**Computed Poisson's ratio, transverse speed of sound and band gap across crystals of space group R3**

The calculations used r2SCAN in the unnamed code and cover 8 crystals of space group R3. For each, the table gives the Poisson's ratio, transverse speed of sound and band gap.

```
crystal      Poisson's ratio  transverse speed of sound (km/s)  band gap (eV)
ScAl3O6                0.265                              5.65           5.75
LaScFeBiO6             0.282                              3.02           1.86
Co4SiGe3               0.285                              3.33           0.00
Zn6Se5S                0.303                              2.44           2.02
Nb3V3CoRh              0.307                              3.37           0.00
Cd6Se5S                0.368                              1.68           1.17
PdPt3Te5Se3            0.370                              1.70           0.00
Hg6Se5S                0.378                              1.31           0.00
```

In the series Zn6Se5S 2.02 eV, Cd6Se5S 1.17 eV, Hg6Se5S 0.00 eV, one element moves down a group of the periodic table, and the band gap falls at each step. A larger band gap generally goes with a lower Poisson's ratio, although not in every case. A departure from this pattern appears for Cd6Se5S and Co4SiGe3. The band gap is larger for Cd6Se5S (1.17 eV) than for Co4SiGe3 (0.00 eV), yet the Poisson's ratio is higher for Cd6Se5S (0.368) than for Co4SiGe3 (0.285).